## Results for selenium-doped crystals: substitution energy, distance to the site's neighbours and maximum gap near the Fermi level

Below are the substitution energy, distance to the site's neighbours and maximum gap near the Fermi level of 10 selenium-doped crystals, all calculated with r2SCAN in VASP.

| crystal | crystal structure | defect | substitution energy (eV) | mean distance to neighbours (Å) | max. gap near the Fermi level (eV) |
|---|---|---|---|---|---|
| GaInN2 | R3m | Se-doped, cell of 28 atoms | 2.056 | 2.4759 | 0.3 |
| InN | wurtzite | Se-doped, cell of 48 atoms | 4.497 | 2.1016 | 0.4 |
| CdHgS2 | R3m | Se-doped, cell of 28 atoms | 0.066 | 2.6476 | 0.5 |
| PbTe | rock salt | Se-doped, cell of 32 atoms | −0.199 | 3.1738 | 0.9 |
| Al2GaSb3 | I-4m2 | Se-doped, cell of 30 atoms | 0.124 | 2.6067 | 0.9 |
| ZrSn3S8 | R-3m | Se-doped, cell of 24 atoms | 0.134 | 2.6790 | 1.0 |
| SrLiSb | Pnma | Se-doped, cell of 24 atoms | −0.242 | 3.2842 | 1.2 |
| Al2Ga4As3P3 | Pm | Se-doped, cell of 24 atoms | 0.785 | 2.5482 | 1.3 |
| KPt2S3 | R-3m | Se-doped, cell of 24 atoms | 0.165 | 2.4702 | 1.3 |
| HfS2 | – | Se-doped, sheet, cell of 36 atoms | 0.406 | 2.6720 | 1.6 |

The largest distance to the site's neighbours belongs to Se-doped SrLiSb (3.2842 Å), while Se-doped InN has the smallest (2.1016 Å). Where the substitution energy is higher, the distance to the site's neighbours tends to be smaller. Compare Se-doped ZrSn3S8 with Se-doped CdHgS2. The substitution energy of Se-doped ZrSn3S8 is higher (0.134 eV against 0.066 eV), and still its distance to the site's neighbours of 2.6790 Å is larger than that of Se-doped CdHgS2, which is 2.6476 Å. The defect energies are for neutral defects, with atoms exchanged with the pure elements.